**Crystals that contain arsenic: minimum direct gaps**

We report here the minimum direct gaps of 13 crystals that contain arsenic, as calculated at the r2SCAN level in VASP. Prior to these calculations, all structures were relaxed with PBEsol. The mean atomic mass given in the table is derived from the composition alone and is not a result of the calculations.

| crystal | structure | minimum direct gap (eV) | mean atomic mass (u) |
|---|---|---|---|
| KAsF4 | Pmn2_1 | 5.4 | 31.7 |
| GaAlAs2 | Pm | 1.4 | 61.6 |
| TiCdAsP | R3m | 1.4 | 66.5 |
| NaLaMg4As4 | P2/m | 1.2 | 55.9 |
| AlGa4As5 | I-4 | 1.2 | 68.0 |
| B4SbAs2P | P-42m | 1.2 | 43.2 |
| NaMnAs | P4/nmm | 1.1 | 50.9 |
| Al3Sb2As | P3m1 | 0.8 | 66.6 |
| Al4Ga4SbAs7 | Pm | 0.8 | 64.6 |
| Ga4SbAsP2 | Cm | 0.6 | 67.2 |
| GaIn3As2P2 | Pmm2 | 0.6 | 78.2 |
| In4As3P | Amm2 | 0.3 | 89.4 |
| Al2Ga5SbAs6 | R3m | 0.2 | 69.6 |

Crystals with a larger minimum direct gap generally have a lower mean atomic mass. This tendency is not without exceptions. TiCdAsP has a larger minimum direct gap than NaMnAs (1.4 eV against 1.1 eV), yet its mean atomic mass is higher (66.5 u against 50.9 u). The same holds for AlGa4As5 relative to Al4Ga4SbAs7. Although the minimum direct gap of AlGa4As5 (1.2 eV) is larger than that of Al4Ga4SbAs7 (0.8 eV), the mean atomic mass of AlGa4As5 (68.0 u) is higher than that of Al4Ga4SbAs7 (64.6 u). Values of the minimum direct gap range from 0.2 eV for Al2Ga5SbAs6 to 5.4 eV for KAsF4.